The net spin moment per atom and density of states near the Fermi level of films with (110) faces from calculation

For 10 films with (110) faces, the net spin moment per atom and density of states near the Fermi level were computed with FLEUR using PBEsol. The values are collected in the table below. Before these calculations, all structures were relaxed with PBE.

```
crystal       crystal structure                    film  net moment per atom (μB)  DOS within 0.2 eV of the Fermi level (states/eV per atom)
TiNb(110)                     –  9 Å, Ti at the surface                     0.413                                                        1.8
Ni2CuPt(110)                  –  8 Å, Cu at the surface                     0.399                                                        1.5
CoPt(110)                P4/mmm                  11.4 Å                     1.177                                                        1.3
CoNiPt2(110)               Pmmm                   8.7 Å                     0.857                                                        1.3
Co(110)                     fcc                   6.2 Å                     1.735                                                        1.2
FeNi(110)                P4/mmm                   3.6 Å                     1.828                                                        1.1
Fe3Ni2(110)              I4/mmm                   7.1 Å                     1.925                                                        1.1
FeCo(110)             CsCl type                  10.0 Å                     2.241                                                        0.7
MnNi(110)             CsCl type                   8.3 Å                     2.183                                                        0.6
MnGa(110)                P4/mmm                  15.3 Å                     1.367                                                        0.6
```

Where the net spin moment per atom is larger, the density of states near the Fermi level is usually lower. The tendency is not without exceptions. Thus Fe3Ni2(110) has a larger net spin moment per atom than MnGa(110) (1.925 μB against 1.367 μB), yet its density of states near the Fermi level is higher: 1.1 states/eV per atom compared with 0.6 states/eV per atom. Splitting the table, one finds a mean net spin moment per atom of 0.811 μB among the 3 crystals that contain platinum and of 1.670 μB among the others.